**A table of maximum atomic spin moment and band gap for crystals that contain magnesium**

We calculated the maximum atomic spin moment and band gap of 14 crystals that contain magnesium with r2SCAN+rVV10, using VASP, and collect the results here. The structures used here come from an earlier relaxation with r2SCAN.

| crystal | structure | max. spin moment of an atom (μB) | band gap (eV) |
|---|---|---|---|
| MgNiO2 | R-3m | 1.658 | 2.495 |
| MgMn6Sn6 | P6/mmm | 3.593 | 0.000 |
| Mg2ZnCoF8 | P-1 | 2.767 | 1.940 |
| MgMn6GeSn5 | P6mm | 3.659 | 0.000 |
| Mg3CoF8 | C2/m | 2.769 | 1.935 |
| MgMn6Ge5Sn | P-6m2 | 2.663 | 0.000 |
| MgVO3 | Cmcm | 1.019 | 1.730 |
| MgZn2CoF8 | P-1 | 2.767 | 1.944 |
| MgMnO2 | C2/m | 4.485 | 2.170 |
| MgMn6Ge6 | P6/mmm | 2.532 | 0.000 |
| K2MgNiF6 | P4/mmm | 1.779 | 2.806 |
| MgFeO2 | C2/m | 3.617 | 0.000 |
| MgTi2O4 | spinel | 0.805 | 0.000 |
| MgMn6Ge3Sn3 | P-6m2 | 2.849 | 0.000 |

In this table, MgMnO2 has the largest maximum atomic spin moment, at 4.485 μB, and MgTi2O4 the smallest, at 0.805 μB. Sorting the crystals by maximum atomic spin moment does not put them in any recognizable order of band gap. Taking only the 6 crystals that contain manganese, the mean maximum atomic spin moment is 3.297 μB. The remaining crystals average 2.148 μB.